The table below lists the ionisation energy, surface energy and minimum direct gap of 12 films with (100) faces. All values were calculated with PBE in the unnamed code.

| crystal | crystal structure | film | ionisation energy (eV) | surface energy (J/m²) | minimum direct gap (eV) |
|---|---|---|---|---|---|
| HfO2(100) | P4_2/nmc | 19.7 Å | 5.7 | 1.063 | 3.83 |
| HfTiO4(100) | C2/m | 5.1 Å | 6.1 | 0.927 | 2.97 |
| Na3BiO4(100) | I-42m | 13.1 Å | 5.9 | 0.677 | 0.72 |
| La4S3N2(100) | Pnnm | 6.8 Å | 4.8 | 0.657 | 1.98 |
| Ta2O5(100) | Cmmm | 3.9 Å | 6.8 | 0.512 | 3.08 |
| CdSn2O3(100) | C2/m | 13.7 Å | 4.2 | 0.461 | 1.28 |
| Pb6Te2SeS3(100) | C2/m | 19.8 Å | 4.6 | 0.313 | 0.54 |
| Sc4Se2SO3(100) | C2 | 4.4 Å | 5.4 | 0.251 | 1.77 |
| KAlF4(100) | I-4m2 | 7.3 Å | 9.1 | 0.158 | 6.40 |
| Li3AgBrCl3(100) | I4mm | 5.2 Å | 6.4 | 0.103 | 3.57 |
| BiSbSe3(100) | Pnma | 11.6 Å | 5.3 | 0.037 | 1.08 |
| AuPS4(100) | I-4 | 9.8 Å | 5.9 | -0.262 | 0.93 |

If the surface energy and the minimum direct gap of the crystals are compared, no clear pattern is found. When the mean surface energy is taken separately, 0.648 J/m² is obtained for the 6 crystals that contain oxygen and 0.168 J/m² for the others.